Listed below are 6 crystals of space group F-43m that contain silicon together with their maximum atomic spin moment, formation energy and band gap. The values come from PBE calculations performed in GPAW 26.7.0.

| crystal | max. spin moment of an atom (μB) | formation energy (eV/atom) | band gap (eV) |
|---|---|---|---|
| Mn2CoSi | 2.532 | -0.36 | 0.0 |
| ZnFeCoSi | 2.445 | 0.03 | 0.0 |
| MnNiRhSi | 3.378 | -0.39 | 0.0 |
| VFeCoSi | 1.093 | -0.46 | 0.0 |
| MnCoNiSi | 3.119 | -0.34 | 0.0 |
| Ni4SiGeO8 | 1.601 | -1.26 | 0.8 |

A larger band gap usually goes with a lower formation energy in this table.

Not every crystal considered here is necessarily one that can be made, and calculations of this kind do not settle the question. Some exist only on paper.